Values of density and volume per atom across crystals that contain ruthenium

For 15 crystals that contain ruthenium, the density and volume per atom were calculated with MACE-MPA-0 using MACE 0.3.16 and are given below. The mean atomic mass requires no calculation, as the formula determines it.

```
crystal              mean atomic mass (u)  density (g/cm³)  volume per atom (Å³)
RuB2 (Pmmn)                         40.90              7.6                  8.89
TiRuO4 (Pmn2_1)                     35.49              5.4                 10.89
PtRu (P4/nmm)                      148.07             16.6                 14.81
RuW (Amm2)                         142.45             15.8                 14.97
Pt3RuSi2Ge2 (Pm)                   110.97             11.8                 15.59
PtRuRe2Si2 (Pmn2_1)                120.79             14.5                 13.80
Cr2FeRuN (P4/mmm)                   54.98              8.6                 10.59
LaRu3B2 (P6/mmm)                    77.29              9.2                 13.97
Co3RuSi8 (Cmmm)                     41.88              5.2                 13.48
CoRuB2 (P2_1/m)                     45.41              8.5                  8.85
TaCoRuMo (Pmmm)                    109.23             12.4                 14.57
PtRu (P4/mmm)                      148.07             16.8                 14.63
IrRuSi2 (P4/mmm)                    87.36             11.3                 12.89
Ti3Ta2Ru5 (P2/m)                   101.09             11.2                 15.03
RhRu (WC type)                     101.99             12.2                 13.92
```

With 15.59 Å³, Pt3RuSi2Ge2 shows the largest volume per atom. CoRuB2 shows the smallest, with 8.85 Å³. Crystals with a larger volume per atom tend to have a higher mean atomic mass as well.

Compared with PtRuRe2Si2, Ti3Ta2Ru5 has a larger volume per atom, 15.03 Å³ against 13.80 Å³, and nevertheless a lower mean atomic mass, 101.09 u against 120.79 u. A further exception is Pt3RuSi2Ge2: its volume per atom is larger than that of PtRu (P4/mmm) (15.59 Å³ against 14.63 Å³), yet its mean atomic mass is lower (110.97 u against 148.07 u). Although PtRu (P4/nmm) and Ti3Ta2Ru5 share almost the same volume per atom (14.81 Å³, 15.03 Å³), their mean atomic masses differ clearly, at 148.07 u and 101.09 u. A mean volume per atom of 10.57 Å³ is found for the 3 crystals that contain boron, against 13.76 Å³ for all others.